# Selenium interstitials in crystals that contain sulfur and their calculated defect formation energy and maximum shift of a host atom

Calculated values of defect formation energy and maximum shift of a host atom are given below for 11 selenium interstitials in crystals that contain sulfur. All were obtained with PBE+D3(BJ) using the unnamed plane-wave code.

| crystal | crystal structure | defect | defect formation energy (eV) | max. shift of a host atom (Å) |
|---|---|---|---|---|
| ZrTi2Se5S | P3m1 | Se interstitial, cell of 37 atoms | 2.1 | 0.3 |
| Hf3Sn3Te4Se2S6 | P3 | Se interstitial, cell of 37 atoms | 0.3 | 0.3 |
| Pt5Se8S2 | P-3m1 | Se interstitial, cell of 46 atoms | 2.2 | 0.7 |
| WMoSe3S | Cm | Se interstitial, cell of 25 atoms | 3.2 | 1.0 |
| Zr3HfSe7S | P3m1 | Se interstitial, cell of 37 atoms | 1.4 | 1.1 |
| HfSeS | P3m1 | Se interstitial, +1.5% biaxial strain in the (0001) plane, cell of 28 atoms | 2.1 | 1.2 |
| WMo3Se6S2 | P3m1 | Se interstitial, cell of 37 atoms | 2.5 | 1.4 |
| W3MoSeS7 | P3m1 | Se interstitial, cell of 49 atoms | 2.8 | 1.5 |
| GeSn2Se5S | Cm | Se interstitial, cell of 37 atoms | 0.7 | 2.0 |
| WSeS | C2/m | Se interstitial, cell of 25 atoms | 3.0 | 3.0 |
| Al6Se5S | Cm | Se interstitial, cell of 37 atoms | −0.4 | 3.0 |

Within this set of crystals, the maximum shift of a host atom shows no evident dependence on the defect formation energy.

For the defect energies, neutral defects and exchange of atoms with the pure elements are assumed.